## Calculated volume per atom and estimated Vickers hardness for crystals that contain phosphorus

In the following table, 6 crystals that contain phosphorus are compared by their volume per atom and estimated Vickers hardness. These values come from calculations with LDA in GPAW.

```
crystal  structure  volume per atom (Å³)  estimated Vickers hardness (GPa)
GaBP2        P-4m2                 15.37                             12.66
InBP2        P-4m2                 17.09                              8.71
Al3AsP2       P3m1                 20.83                              6.82
Al3SbP2       P3m1                 22.61                              6.01
In2AsP        P3m1                 25.91                              4.62
In3Sb2P       Imm2                 30.12                              3.87
```

If the crystals are ranked by volume per atom, the order is the exact opposite of their ranking by estimated Vickers hardness. Looking at the volume per atom, the two ends of the range are In3Sb2P with 30.12 Å³ and GaBP2 with 15.37 Å³.